I calculated the band gaps of 6 crystals that contain gallium with PBEsol, using VASP, and collect the results in the table below. For the geometries, I used structures relaxed beforehand with a different method, PBE. I obtained the mean atomic mass from the chemical formula alone, not from the calculations.

<table>
<tr><th>crystal</th><th>band gap (eV)</th><th>mean atomic mass (u)</th></tr>
<tr><td>LiGa2Ru (Heusler)</td><td>0.00</td><td>62</td></tr>
<tr><td>GaAlAs2 (Ima2)</td><td>0.65</td><td>62</td></tr>
<tr><td>Ga2Au (I4/mcm)</td><td>0.00</td><td>112</td></tr>
<tr><td>AlGa4N5 (I-4m2)</td><td>1.89</td><td>38</td></tr>
<tr><td>GaInB2Sb4 (Cm)</td><td>0.00</td><td>87</td></tr>
<tr><td>AlGaInAs3 (Imm2)</td><td>0.21</td><td>73</td></tr>
</table>

As a rule, though not without exception, a crystal with a higher mean atomic mass has a smaller band gap here. This does not hold for AlGaInAs3 and LiGa2Ru. Although AlGaInAs3 has the higher mean atomic mass (73 u against 62 u), its band gap (0.21 eV) is larger than that of LiGa2Ru (0.00 eV).